# Table of calculated density of states near the Fermi level and mean nearest-neighbour distance for films with (110) faces that contain germanium

The following table summarizes the density of states near the Fermi level and mean nearest-neighbour distance calculated for 9 films with (110) faces that contain germanium, where every calculation used PBEsol in VASP.

```
crystal	crystal structure	film	DOS within 0.2 eV of the Fermi level (states/eV per atom)	mean nearest-neighbour distance (Å)
NiIrSiGe(110)	Pmm2	4.5 Å	0.65	2.38
CoGe(110)	CsCl type	6.1 Å	0.75	2.43
Mn2CoGe(110)	F-43m	4.0 Å	0.77	2.46
ZnCoRuGe(110)	F-43m	8.2 Å	0.92	2.47
CdCoNiGe(110)	P4mm	4.0 Å	1.39	2.47
Ru2SiGe(110)	P4/mmm	6.3 Å	0.60	2.49
TiSiGe(110)	C2/c	7.6 Å	0.63	2.54
LaPtGe(110)	I4_1md	4.5 Å	0.51	2.55
GeSnSb2(110)	I-42d	8.6 Å	0.45	2.83
```

A smaller mean nearest-neighbour distance is mostly found in crystals whose density of states near the Fermi level is higher. For CdCoNiGe(110) and NiIrSiGe(110) the tendency does not hold. With 1.39 states/eV per atom, the density of states near the Fermi level of CdCoNiGe(110) is higher than the 0.65 states/eV per atom of NiIrSiGe(110), yet its mean nearest-neighbour distance, 2.47 Å, is larger than 2.38 Å. Another case of this kind is ZnCoRuGe(110), whose density of states near the Fermi level of 0.92 states/eV per atom exceeds the 0.75 states/eV per atom of CoGe(110), yet whose mean nearest-neighbour distance of 2.47 Å is larger than the corresponding 2.43 Å.